**Summary of work function and density of states near the Fermi level for films that contain tungsten**

The following table gives work function and density of states near the Fermi level for 11 films that contain tungsten. These are calculated values, obtained with VASP at the r2SCAN level. Before these calculations, all structures had been relaxed using PBE.

| crystal | crystal structure | film | work function (eV) | DOS within 0.2 eV of the Fermi level (states/eV per atom) |
|---|---|---|---|---|
| WMo(110) | – | 9 Å, W at the surface | 4.91 | 0.696 |
| W4Mo(010) | Fmmm | 6.7 Å | 4.88 | 0.850 |
| W3Mo2(010) | Fmmm | 6.8 Å | 4.87 | 0.854 |
| VWN2(100) | Imm2 | 8.5 Å | 4.61 | 0.381 |
| TiWO4(100) | I-4m2 | 5.9 Å | 4.52 | 0.465 |
| W3Si4Ge2(100) | Fmm2 | 9.2 Å | 4.41 | 0.498 |
| Cu5W(10-10) | P6_322 | 7.8 Å | 4.18 | 0.775 |
| W3Mo(0001) | R-3m | 3.7 Å | 4.06 | 0.889 |
| TiWSi2(010) | P-6m2 | 7.4 Å | 3.92 | 0.756 |
| TaW2Si2Ge(010) | – | 8 Å, Ta at the surface | 3.50 | 0.394 |
| ZrWC(11-20) | P3m1 | 7.9 Å | 3.29 | 0.639 |

In this table there is no clear relationship between work function and density of states near the Fermi level. Splitting the table, the 4 crystals that contain molybdenum give a mean density of states near the Fermi level of 0.822 states/eV per atom and the others 0.558 states/eV per atom. W3Mo(0001) shows the highest density of states near the Fermi level in the table, at 0.889 states/eV per atom, whilst VWN2(100) shows the lowest, at 0.381 states/eV per atom.